Computed density of states near the Fermi level and distance to the site's neighbours of selected point defects in crystals that contain molybdenum

Listed here are 12 point defects in crystals that contain molybdenum together with their density of states near the Fermi level and distance to the site's neighbours. The values come from PBEsol calculations run in Quantum ESPRESSO.

\begin{tabular}{lrrrr}
\hline
crystal & crystal structure & defect & DOS within 0.4 eV of the Fermi level (states/eV per atom) & mean distance to neighbours (Å) \\
\hline
WMo2 & CdI2 type & 16.7\% Zr & 0.53 & 2.761 \\
HfMo2 & cubic Laves & Zr-doped, cell of 24 atoms & 0.58 & 3.148 \\
Hf2Nb2Mo2C5 & Cm & 25\% W & 0.35 & 2.161 \\
Nb2WMoO8 & Pmmm & 12.5\% As & 0.50 & 2.559 \\
OsMo3 & Pm-3n & Ag-doped, cell of 32 atoms & 0.96 & 2.804 \\
CrW2MoC4 & Pmm2 & 25\% Re & 0.21 & 2.169 \\
IrMo3 & Pm-3n & 12.5\% Pt & 1.06 & 2.771 \\
CrMo3CN3 & P3m1 & O-doped, cell of 32 atoms & 0.48 & 2.207 \\
Hf2Mo2CN & Cmmm & S-doped, cell of 24 atoms & 0.62 & 2.334 \\
MoSiC2 & R3m & In-doped, cell of 28 atoms & 0.44 & 2.196 \\
TaMo & CsCl type & Hf-doped, cell of 32 atoms & 0.73 & 2.798 \\
Ru6WMo & P-6m2 & 5.56\% Ag & 0.88 & 2.738 \\
\hline
\end{tabular}

The distance to the site's neighbours is largest for Zr-doped HfMo2 and smallest for Hf2Nb2Mo2C5 with 25% W, with values of 3.148 Å and 2.161 Å. In most cases, a crystal whose density of states near the Fermi level is higher also has a larger distance to the site's neighbours. The trend does not hold for IrMo3 with 12.5% Pt and Zr-doped HfMo2. Although IrMo3 with 12.5% Pt has a higher density of states near the Fermi level (1.06 states/eV per atom versus 0.58 states/eV per atom), its distance to the site's neighbours is smaller, at 2.771 Å compared with 3.148 Å. The 5 crystals that contain carbon have a mean distance to the site's neighbours of 2.213 Å, while the others have a mean of 2.797 Å.